Fermi velocity and density computed for a set of crystals of space group P4/mmm

This table gives computed Fermi velocity and density for 11 crystals of space group P4/mmm. The calculations used r2SCAN as implemented in VASP.

```
crystal,mean Fermi velocity (×10⁵ m/s),density (g/cm³)
YInP2,5.35,4.95
Hg2Pd,7.62,12.46
TiAg3,4.07,9.01
CaPbBi2,7.36,9.00
ZrTaB2,8.14,9.22
TiVC2,4.51,5.36
LaNbC2,4.81,7.10
TaRu,5.11,14.83
ZnCuH2,9.23,6.33
SnPb,12.35,8.73
TaVCN,5.32,10.74
```

The table gives no clear link between the density and the Fermi velocity. Averaged over the 3 crystals that contain tantalum, the density is 11.60 g/cm³. The other crystals give a mean of 7.87 g/cm³.